### Crystals of four elements: median optical transition energy and onset of strong absorption

Below are median optical transition energy and onset of strong absorption for 7 crystals of four elements. The values come from r2SCAN (shifted to the DD-PBE0 gap) calculations run in VASP 6.6.1.

| crystal | median optical transition energy (eV) | onset of absorption above 10 per μm (eV) |
|---|---|---|
| ZrGe2SnO6 (P4/mmm) | 5.541 | 3.5 |
| SrCaZr2O6 (P4/mmm) | 10.239 | 6.2 |
| Sr2ZrSnO6 (P4/mmm) | 11.024 | 6.5 |
| Zn4SiGeO8 (I-4) | 13.642 | 5.9 |
| ZrSnPb2O6 (P4/mmm) | 7.134 | 4.4 |
| SrCaSn2O6 (P4/mmm) | 11.179 | 5.9 |
| BaTi2PbO6 (P4mm) | 7.615 | 4.2 |

Median optical transition energy and onset of strong absorption tend to rise together. A higher median optical transition energy usually comes with a higher onset of strong absorption. The tendency does not always hold. For Zn4SiGeO8, the median optical transition energy is higher than for Sr2ZrSnO6 (13.642 eV against 11.024 eV), and still its onset of strong absorption is lower (5.9 eV against 6.5 eV). The median optical transition energy ranges from 5.541 eV for ZrGe2SnO6 to 13.642 eV for Zn4SiGeO8.